## Calculated Poisson's ratio, elastic constant C13, transverse speed of sound and maximum zone-centre phonon frequency without LO shift for crystals that contain nitrogen

The table lists Poisson's ratio, elastic constant C13, transverse speed of sound and maximum zone-centre phonon frequency without LO shift for 9 crystals that contain nitrogen. All values were calculated with PET-MAD-S 1.6+D3(BJ) in UPET 0.3.1.

| crystal | Poisson's ratio | C13 (GPa) | transverse speed of sound (km/s) | max. phonon at Γ, no LO shift (cm⁻¹) |
|---|---|---|---|---|
| ScAl2InN4 (R-3m) | 0.222 | 93 | 5.3 | 756.9 |
| YSc2InN4 (R-3m) | 0.222 | 86 | 4.6 | 660.8 |
| Al2GaBN4 (I-42m) | 0.228 | 167 | 6.0 | 805.5 |
| YIn2N3 (P-3m1) | 0.257 | 87 | 3.6 | 581.5 |
| Mg2SiSnN4 (I-4) | 0.264 | 129 | 4.5 | 794.3 |
| AlGa3TlN5 (R3m) | 0.283 | 86 | 3.6 | 777.1 |
| Al2PN (P3m1) | 0.287 | 91 | 4.8 | 771.9 |
| ZnGeN2 (R-3m) | 0.288 | 91 | 3.9 | 683.4 |
| Zr3Si3N8 (R-3m) | 0.345 | 147 | 4.0 | 911.2 |

The elastic constant C13 and the maximum zone-centre phonon frequency without LO shift tend to rise together. Crystals with a higher elastic constant C13 mostly have a higher maximum zone-centre phonon frequency without LO shift. Compare ZnGeN2 with AlGa3TlN5. The elastic constant C13 of ZnGeN2 is higher, at 91 GPa against 86 GPa. The maximum zone-centre phonon frequency without LO shift of ZnGeN2 is lower, at 683.4 cm⁻¹ against 777.1 cm⁻¹. This breaks the trend. Of the crystals listed, 3 contain indium. On average, their elastic constant C13 is 89 GPa. For the others it is 118 GPa. Compare YIn2N3 and AlGa3TlN5. Their elastic constants C13 are 87 GPa and 86 GPa, nearly equal. Their maximum zone-centre phonon frequencies without LO shift are 581.5 cm⁻¹ and 777.1 cm⁻¹, clearly apart.